### Calculated densities of states near the Fermi level of crystals of three elements

GPAW 26.7.0 calculations with LDA supplied the densities of states near the Fermi level of the 19 crystals of three elements tabulated below. The crystal structures had been relaxed with PBE+D3(BJ) before these calculations. Being fixed by the formula, the mean atomic mass is listed for reference and was not calculated.

```
crystal    structure  mean atomic mass (u)  DOS within 0.2 eV of the Fermi level (states/eV per atom)
ReTeS          P-6m2                 115.3                                                      0.866
Mo2PSe2         R-3m                  76.2                                                      0.824
Ru2TeSe3        P3m1                  94.4                                                      0.822
TiPSe3           R-3                  63.2                                                      0.757
NbSbS4         P-6m2                  57.2                                                      0.681
PtSeS          P-6m2                 102.0                                                      0.580
Cd2Au2O5       P-3m1                  77.6                                                      0.573
PdAsSe          Immm                  86.8                                                      0.556
VMoS4          P-6m2                  45.9                                                      0.514
Ti3Te4Se2       P3m1                  90.2                                                      0.454
NbWS4          P-6m2                  67.5                                                      0.425
HfNbS4          P2/m                  66.6                                                      0.390
HfTaSe4         P2/m                 112.6                                                      0.363
HfTaSe4         C2/m                 112.6                                                      0.360
Pt3TeSe5        P3m1                 123.1                                                      0.300
CuScO2        P4/mmm                  35.1                                                      0.298
ScB3N4         P-6m2                  16.7                                                      0.256
NbSbSe4         P2/m                  88.4                                                      0.215
Hf2TeSe3        P3m1                 120.2                                                      0.184
```

- Between Hf2TeSe3, at 0.184 states/eV per atom, and ReTeS, at 0.866 states/eV per atom, lie all other densities of states near the Fermi level of the table.
- In this set, the mean atomic mass does not follow the density of states near the Fermi level in any recognizable way.
- Close in density of states near the Fermi level at 0.300 states/eV per atom and 0.298 states/eV per atom, Pt3TeSe5 and CuScO2 stand well apart in mean atomic mass, at 123.1 u and 35.1 u.